### Calculated volumes per atom for crystals of space group P6_222

For this report, 7 crystals of space group P6_222 were studied. Their volumes per atom, as calculated with LDA in the unnamed code, are shown in the table. The mean atomic mass in the table is not a result of the calculations. It follows directly from the formula of each crystal.

\begin{tabular}{lrr}
\hline
crystal & mean atomic mass (u) & volume per atom (Å³) \\
\hline
SiO2 & 20.03 & 13.497 \\
WSn2 & 140.42 & 18.748 \\
MoPb2 & 170.12 & 21.020 \\
MoC2 & 39.99 & 8.415 \\
MoSn2 & 111.12 & 18.709 \\
MoSi2 & 50.71 & 13.014 \\
TaVSi4 & 57.37 & 13.213 \\
\hline
\end{tabular}

The largest volume per atom is found for MoPb2 and the smallest for MoC2, with values of 21.020 Å³ and 8.415 Å³. As a rough trend, the mean atomic mass is higher for crystals whose volume per atom is larger. SiO2 and MoSi2 go against this tendency. SiO2 has the larger volume per atom of the two (13.497 Å³ against 13.014 Å³), but its mean atomic mass (20.03 u) is lower than that of MoSi2 (50.71 u).